The table lists maximum atomic spin moment, density of states near the Fermi level and distance to the site's neighbours for 9 point defects in crystals that contain cobalt, all calculated with LDA in the unnamed plane-wave code.

```
crystal	crystal structure	defect	max. spin moment of an atom (μB)	DOS within 0.4 eV of the Fermi level (states/eV per atom)	mean distance to neighbours (Å)
FeCoO4	–	Cu-doped, sheet, cell of 36 atoms	1.8	0.710	1.8875
GdCo3B2	P6/mmm	C-doped, cell of 36 atoms	6.9	0.521	1.9752
CoO	R-3m	Cu-doped, cell of 28 atoms	2.2	0.882	2.1059
MnGaCo2	Heusler	Ge-doped, cell of 32 atoms	2.6	0.636	2.3942
Fe3CoB2	Fmm2	8.33% Mn, +1.6% biaxial strain in the (010) plane	1.6	0.919	2.4350
CoNiCu2	P4mm	Ir-doped, −3.6% biaxial strain in the (001) plane, cell of 36 atoms	1.6	0.877	2.4852
Co3Pd	Pmm2	4.17% Cu	1.7	0.947	2.5331
FeCo2Pt	C2/m	12.5% Ni	2.4	1.166	2.5428
Co2Ni2Pd	I4mm	Pt-doped, cell of 25 atoms	1.7	1.198	2.5683
```

In crystals whose density of states near the Fermi level is higher, the distance to the site's neighbours is mostly larger. Cu-doped FeCoO4 goes against this: its density of states near the Fermi level is higher than that of C-doped GdCo3B2 (0.710 states/eV per atom against 0.521 states/eV per atom), yet its distance to the site's neighbours of 1.8875 Å is smaller than the 1.9752 Å of C-doped GdCo3B2. The largest distance to the site's neighbours in the table is that of Pt-doped Co2Ni2Pd (2.5683 Å), the smallest that of Cu-doped FeCoO4 (1.8875 Å).